Calculated values of change in volume per atom, distance to the site's neighbours and substitution energy across point defects in crystals that contain tin

The table below collects the change in volume per atom, distance to the site's neighbours and substitution energy for 8 point defects in crystals that contain tin. Every value comes from a PBEsol calculation carried out in VASP 6.6.1.

```
crystal,crystal structure,defect,change in volume (%),mean distance to neighbours (Å),substitution energy (eV)
Sn3Te2Se,P-3m1,"As-doped, −0.75% biaxial strain in the (0001) plane, cell of 24 atoms",-0.7,2.9144,0.798
SiSn,zinc blende,"As-doped, cell of 32 atoms",-0.7,2.4885,0.632
Sn4P3,R-3m,"As-doped, cell of 28 atoms",0.7,2.8168,0.019
Cd2SnTeSe2,P3m1,"S-doped, cell of 24 atoms",-0.8,2.8339,0.012
GeSn,zinc blende,"Ga-doped, cell of 32 atoms",-1.6,2.4800,-0.025
Mg4GeSn,P4/mmm,"Sb-doped, cell of 24 atoms",2.5,2.9700,-0.089
ZrNi4Sn,F-43m,"Ga-doped, cell of 24 atoms",-1.4,2.8215,-0.186
Cu2HgSnS4,I-42m,"V-doped, cell of 32 atoms",-2.2,2.2232,-0.763
```

Of all entries, Sb-doped Mg4GeSn has the largest change in volume per atom, at 2.5 %, while V-doped Cu2HgSnS4 has the smallest change in volume per atom, at -2.2 %. Looking at the change in volume per atom and the distance to the site's neighbours side by side, the two tend to increase together: a larger change in volume per atom mostly comes with a larger distance to the site's neighbours. Set against Ga-doped ZrNi4Sn, As-doped SiSn breaks the pattern: with -0.7 % its change in volume per atom is larger than the -1.4 % of Ga-doped ZrNi4Sn, but with 2.4885 Å its distance to the site's neighbours is smaller than the 2.8215 Å of Ga-doped ZrNi4Sn. Another case of this kind involves As-doped Sn4P3 and S-doped Cd2SnTeSe2. With 0.7 %, the change in volume per atom of As-doped Sn4P3 is larger than the -0.8 % found for S-doped Cd2SnTeSe2, and yet the distance to the site's neighbours of As-doped Sn4P3 (2.8168 Å) is smaller than that of S-doped Cd2SnTeSe2 (2.8339 Å).

Defect energies in this data set are for neutral defects, with atoms exchanged with the pure elements.